### Surface energy and mean nearest-neighbour distance across films that contain platinum

The table lists the surface energy and mean nearest-neighbour distance of 11 films that contain platinum, calculated with EAM in LAMMPS.

| crystal | crystal structure | film | surface energy (J/m²) | mean nearest-neighbour distance (Å) |
|---|---|---|---|---|
| Al3Pt2(0001) | P-3m1 | 15.7 Å | 0.858 | 2.5730 |
| CuAu2Pt3(100) | C2/m | 8.6 Å | 1.879 | 2.6378 |
| Fe4CoPt5(110) | P4/mmm | 7.6 Å | 2.654 | 2.5734 |
| Cu2AgPt(110) | Pmm2 | 8.8 Å | 1.590 | 2.5601 |
| AgAu2Pt3(010) | Amm2 | 4.2 Å | 1.818 | 2.6181 |
| CoPt(10-10) | R-3m | 5.4 Å | 2.639 | 2.5325 |
| AgPt(11-20) | WC type | 5.6 Å | 1.825 | 2.6255 |
| FeCoPt(100) | Imm2 | 3.9 Å | 2.744 | 2.4937 |
| Fe5Ni4Pt(110) | Pmmm | 6.3 Å | 1.768 | 2.4914 |
| AlCu3Pt4(100) | I4/mmm | 7.9 Å | 2.277 | 2.5931 |
| Pt3W(100) | I4/mmm | 9.8 Å | 2.176 | 2.7408 |

The mean nearest-neighbour distance and the surface energy show no clear relation in this table. Compare Al3Pt2(0001) and Fe4CoPt5(110): similar mean nearest-neighbour distances (2.5730 Å, 2.5734 Å), clearly different surface energies (0.858 J/m², 2.654 J/m²).